The maximum shift of a host atom, defect formation energy and outward shift of the neighbours of point defects in crystals that contain arsenic

Here I collect 10 point defects in crystals that contain arsenic together with their maximum shift of a host atom, defect formation energy and outward shift of the neighbours. All values come from my own PET-MAD-S 1.6 calculations in UPET 0.3.1.

| crystal | crystal structure | defect | max. shift of a host atom (Å) | defect formation energy (eV) | mean outward shift of neighbours (Å) |
|---|---|---|---|---|---|
| BAs | zinc blende | B-on-As antisite, cell of 54 atoms | 0.2 | 2.146 | −0.227 |
| AlGa3Bi2As2 | P3m1 | Ga vacancy (site 2 of 3), cell of 31 atoms | 0.4 | 1.980 | −0.213 |
| In4SbAs2P | Amm2 | Sb-on-In antisite (next to 2 As and 2 Sb), cell of 32 atoms | 0.1 | 1.385 | 0.035 |
| Ca2Y2As2C | P-6m2 | Ca-on-Y antisite (3-fold site), cell of 28 atoms | 0.1 | 1.276 | 0.110 |
| LaOs4As12 | Im-3 | As vacancy, cell of 33 atoms | 0.2 | 3.043 | 0.134 |
| SrPd2AsP | I4mm | As-on-P antisite, cell of 25 atoms | 0.1 | 0.130 | 0.136 |
| Al3In3Sb2AsP3 | Pmm2 | In-on-Al antisite (next to 3 P and 1 Sb), cell of 48 atoms | 0.2 | 0.437 | 0.151 |
| YScTa2Ga4As4 | C222 | Ta vacancy, cell of 23 atoms | 0.3 | 2.058 | 0.166 |
| In2AsP | P-4m2 | In-on-P antisite, cell of 32 atoms | 0.2 | 2.421 | 0.184 |
| NaCuAs | P6_3/mmc | As vacancy, cell of 23 atoms | 0.3 | 1.941 | 0.299 |

Here maximum shift of a host atom and outward shift of the neighbours do not follow each other in any obvious way. The outward shift of the neighbours ranges from −0.227 Å for the B-on-As antisite in BAs up to 0.299 Å for the As vacancy in NaCuAs. For the defect energies, atoms are exchanged with the pure elements, and the defects are neutral.